# Summary of bulk modulus, minimum optical phonon frequency, volume per atom and Young's modulus for crystals that contain scandium

We calculated the bulk modulus, minimum optical phonon frequency, volume per atom and Young's modulus of 7 crystals that contain scandium with PBE, using VASP 6.6.1, and the results are given below.

```
crystal    structure  bulk modulus (GPa)  min. optical phonon at Γ (cm⁻¹)  volume per atom (Å³)  Young's modulus (GPa)
ScAl2InN4       R-3m              208.77                            111.5                  10.4                    334
Y2Sc3N5         Immm              177.73                             36.8                  12.9                    320
YSc2InN4        P2/m              175.40                            108.6                  12.7                    285
ScInN2         P-3m1              179.13                             73.2                  12.3                    282
Sc2SiGeO7         Cm              143.73                             97.2                  12.3                    157
Sc2TeO2       I4/mmm               89.51                             49.7                  16.5                    108
Sc2SeO2       I4/mmm               97.06                            -29.4                  15.1                     75
```

- A higher bulk modulus tended to go with a smaller volume per atom.
- One exception was Y2Sc3N5: its bulk modulus was higher than that of Sc2SiGeO7 (177.73 GPa against 143.73 GPa), yet its volume per atom was larger (12.9 Å³ against 12.3 Å³).
- For volume per atom, the extremes were Sc2TeO2 at 16.5 Å³ and ScAl2InN4 at 10.4 Å³.

Volumes from PBE are usually a little larger than measured ones, which makes the densities slightly too low. Where the table showed a negative phonon frequency, this stood for an imaginary frequency, and the structure was therefore not stable in this form.